## Computed electron affinity and ionisation energy of films that contain nitrogen

We calculated the electron affinity and ionisation energy of 8 films that contain nitrogen. The method was LDA, and the program was VASP. The results fill the table below.

```
crystal         crystal structure                    film  electron affinity (eV)  ionisation energy (eV)
YScAlN3(11-20)               P3m1                   7.9 Å                   2.807                   3.428
Sc3AlInN5(110)               I4mm                   6.6 Å                   3.044                   4.115
LuYN2(110)                 P4/mmm                   9.5 Å                   3.402                   3.457
AlGaInN3(001)                P2_1                  14.6 Å                   4.632                   6.342
AlInSbN(11-20)                R3m                   7.7 Å                   4.662                   4.704
In3P2N(110)                     –  12 Å, N at the surface                   4.815                   4.855
MgSnN2(11-20)                 R3m                   5.1 Å                   5.055                   5.144
SiGeSnN4(010)              P2_1/m                   4.7 Å                   5.933                   6.033
```

In most cases, the crystal with the larger electron affinity also has the higher ionisation energy. The tendency does not hold for In3P2N(110) and AlGaInN3(001). With 4.815 eV against 4.632 eV, In3P2N(110) has the larger electron affinity, but with 4.855 eV against 6.342 eV, its ionisation energy is lower.